A computational survey of surface energy and band gap in films that contain cadmium

The table lists the surface energy and band gap of 14 films that contain cadmium, calculated at the PBE level with VASP.

| crystal | crystal structure | film | surface energy (J/m²) | band gap (eV) |
|---|---|---|---|---|
| Ca2CdPd(010) | Amm2 | 8.3 Å | 0.60 | 0.000 |
| In4CdAs4S(11-20) | R3m | 8.7 Å | 0.40 | 0.878 |
| CdSb4(001) | P2_1/c | 9.1 Å | 0.28 | 0.000 |
| CdMoSnO6(11-20) | P312 | 10.7 Å | 0.73 | 1.914 |
| BaCd2BiSb(11-20) | P3m1 | 7.4 Å | 0.37 | 0.244 |
| Cd3TeSeS(010) | Cm | 8.8 Å | 0.24 | 1.456 |
| MgCd4TeS4(100) | I-4m2 | 6.4 Å | 0.35 | 1.079 |
| MgZnCdTe3(11-20) | P3m1 | 6.8 Å | 0.25 | 1.810 |
| MgCd2Te3(11-20) | P3m1 | 9.3 Å | 0.23 | 1.683 |
| ZnCd2Se3(100) | I-4m2 | 8.5 Å | 0.27 | 1.415 |
| Mg3CdO4(010) | Cm | 6.7 Å | 1.08 | 2.066 |
| MgCdS2(11-20) | P3m1 | 4.1 Å | 0.36 | 2.917 |
| MgCdTe2(11-20) | R3m | 4.6 Å | 0.21 | 2.351 |
| Zn2CdO3(010) | Imm2 | 5.1 Å | 0.83 | 1.258 |

For the crystals listed, the band gap shows no evident dependence on the surface energy.